**Calculated maximum zone-centre phonon frequency without LO shift, mean nearest-neighbour distance, formation energy and minimum optical phonon frequency for crystals that contain silicon**

Each of the 12 crystals that contain silicon in this table has its maximum zone-centre phonon frequency without LO shift, mean nearest-neighbour distance, formation energy and minimum optical phonon frequency given, calculated with r2SCAN in VASP 6.6.1.

```
crystal             max. phonon at Γ, no LO shift (cm⁻¹)  mean nearest-neighbour distance (Å)  formation energy (eV/atom)  min. optical phonon at Γ (cm⁻¹)
HfSiO4 (F-43m)                                      1095                                1.670                       -3.31                             47.6
TiSi3O8 (Cmmm)                                       924                                1.790                       -2.96                            170.0
TiSi3C4 (Amm2)                                       828                                1.903                       -0.25                            199.2
SiPbP2 (I-42d)                                       491                                2.426                       -0.07                             48.8
SiGe (Pmma)                                          487                                2.387                        0.01                            108.2
Si5Sn (I-4m2)                                        483                                2.408                        0.10                             93.2
Co3IrSi4 (R3)                                        439                                2.323                       -0.51                            148.1
SiGe2 (P3m1)                                         408                                2.404                        0.02                             71.5
SiPbAs2 (I-42d)                                      398                                2.524                       -0.02                             36.3
Pd3PtSi8 (Pm-3m)                                     377                                2.497                       -0.21                             62.6
WSiGe (P3_212)                                       361                                2.607                        0.03                            128.5
Nb3Si (Cu3Au type)                                   292                                2.885                       -0.28                            210.3
```

The minimum optical phonon frequency ranges from 36.3 cm⁻¹ for SiPbAs2 up to 210.3 cm⁻¹ for Nb3Si. Knowing the minimum optical phonon frequency of a crystal in this table tells us little about its formation energy.